**Fermi velocity, density and mean nearest-neighbour distance in a set of crystals with the rock-salt structure**

Using the unnamed code with r2SCAN+SOC, we calculated the Fermi velocity, density and mean nearest-neighbour distance for 11 crystals with the rock-salt structure. The table shows what came out. The mean atomic mass in the table is not a result of the calculations. It follows directly from the formula.

```
crystal  mean Fermi velocity (×10⁵ m/s)  density (g/cm³)  mean nearest-neighbour distance (Å)  mean atomic mass (u)
InP                                6.97             5.85                                 2.75                    73
InTe                               9.51             6.65                                 3.12                   121
GaSb                              11.79             6.71                                 2.87                    96
InAs                               7.68             6.87                                 2.84                    95
InSb                               9.55             6.95                                 3.05                   118
NbC                                8.42             7.74                                 2.24                    52
HfN                               11.00            13.81                                 2.26                    96
TaC                                9.94            14.44                                 2.23                    96
TaN                                9.65            15.24                                 2.20                    97
WC                                 7.37            15.65                                 2.18                    98
WN                                 7.62            16.14                                 2.17                    99
```

Of the crystals in the table, InTe has the largest mean nearest-neighbour distance, at 3.12 Å, and WN has the smallest mean nearest-neighbour distance, at 2.17 Å. On the whole, the density goes down as the mean nearest-neighbour distance goes up: where the mean nearest-neighbour distance is larger, the density tends to be lower. InSb and InP go against this. Although InSb has the larger mean nearest-neighbour distance of the two, 3.05 Å against 2.75 Å, its density is higher, 6.95 g/cm³ against 5.85 g/cm³. Compare NbC and HfN. Their mean nearest-neighbour distances are close, at 2.24 Å and 2.26 Å, while the density is 7.74 g/cm³ for NbC and 13.81 g/cm³ for HfN. The series InP 2.75 Å, InAs 2.84 Å, InSb 3.05 Å swaps one element for the next one down its group, and each step raises the mean nearest-neighbour distance.